# Overview of the calculated minimum direct gaps of crystals that contain selenium

Calculations with LAK in VASP were carried out for 19 crystals that contain selenium. The resulting minimum direct gaps are summarized in the table. Prior to these calculations, the structures were relaxed with r2SCAN. No calculation is required for the mean atomic mass, which is determined by the formula.

<table>
<tr><th>crystal</th><th>structure</th><th>mean atomic mass (u)</th><th>minimum direct gap (eV)</th></tr>
<tr><td>Cd5PbSe3S3</td><td>Cm</td><td>91.86</td><td>1.9</td></tr>
<tr><td>Cd2TeSe</td><td>P3m1</td><td>107.85</td><td>0.9</td></tr>
<tr><td>Sc2GeTe3Se</td><td>Imm2</td><td>89.19</td><td>0.7</td></tr>
<tr><td>Pb2SeS</td><td>R-3m</td><td>131.36</td><td>1.1</td></tr>
<tr><td>Zn2CdSe3</td><td>Cmc2_1</td><td>80.01</td><td>2.0</td></tr>
<tr><td>CdCu2SnSe4</td><td>I-42m</td><td>84.26</td><td>0.2</td></tr>
<tr><td>Ge6TeSe5</td><td>Cm</td><td>79.85</td><td>0.8</td></tr>
<tr><td>Mg2TiGeSe6</td><td>R3</td><td>64.29</td><td>0.4</td></tr>
<tr><td>Hg2GeSe4</td><td>I-4</td><td>112.81</td><td>1.0</td></tr>
<tr><td>CaInAsSe</td><td>R3m</td><td>77.20</td><td>1.0</td></tr>
<tr><td>RhPSe</td><td>P2_13</td><td>70.95</td><td>1.9</td></tr>
<tr><td>ZrSe2</td><td>I4_1/amd</td><td>83.06</td><td>0.8</td></tr>
<tr><td>CsYSe2</td><td>R-3m</td><td>94.94</td><td>3.0</td></tr>
<tr><td>Cd3Te2Se</td><td>Imm2</td><td>111.90</td><td>1.2</td></tr>
<tr><td>Rb2CdSeSO6</td><td>R-3m</td><td>44.58</td><td>4.3</td></tr>
<tr><td>SrSe</td><td>rock salt</td><td>83.30</td><td>3.4</td></tr>
<tr><td>ZnHgSeS</td><td>P3m1</td><td>94.25</td><td>1.0</td></tr>
<tr><td>Zn4Te3Se</td><td>P-4m2</td><td>90.41</td><td>1.9</td></tr>
<tr><td>InPbAsSe</td><td>R3m</td><td>118.98</td><td>1.3</td></tr>
</table>

The mean atomic mass and the minimum direct gap do not appear to be related in any systematic way here. The largest minimum direct gap in the table is found for Rb2CdSeSO6 (4.3 eV), and the smallest minimum direct gap for CdCu2SnSe4 (0.2 eV). For ZrSe2 and SrSe, the mean atomic mass is almost identical (83.06 u against 83.30 u), whereas the minimum direct gap differs clearly (0.8 eV against 3.4 eV).